This table contains 10 films with (11-20) faces. For each, the density of states near the Fermi level and work function were calculated with WC in GPAW. The structures used here come from a prior relaxation with r2SCAN.

| crystal | crystal structure | film | DOS within 0.2 eV of the Fermi level (states/eV per atom) | work function (eV) |
|---|---|---|---|---|
| Si3C(11-20) | P3m1 | 10.1 Å | 0.143 | 4.60 |
| GePb2C(11-20) | R3m | 6.1 Å | 0.326 | 3.20 |
| AgAu(11-20) | WC type | 5.7 Å | 0.360 | 4.63 |
| Al3NiPt(11-20) | P3m1 | 8.2 Å | 0.374 | 4.79 |
| GePb3C2(11-20) | P3m1 | 7.8 Å | 0.382 | 4.11 |
| In2TeSe(11-20) | R-3m | 6.4 Å | 0.469 | 4.55 |
| CaSi2(11-20) | R-3m | 9.5 Å | 0.478 | 3.67 |
| NiTeSe(11-20) | P3m1 | 9.3 Å | 0.543 | 4.81 |
| TiTaC(11-20) | P3m1 | 7.6 Å | 0.768 | 3.44 |
| PtRu(11-20) | WC type | 8.2 Å | 1.462 | 5.12 |

PtRu(11-20) shows the highest density of states near the Fermi level in the table, 1.462 states/eV per atom. The lowest density of states near the Fermi level, 0.143 states/eV per atom, belongs to Si3C(11-20). Within this table, knowing the work function of a crystal does not indicate its density of states near the Fermi level.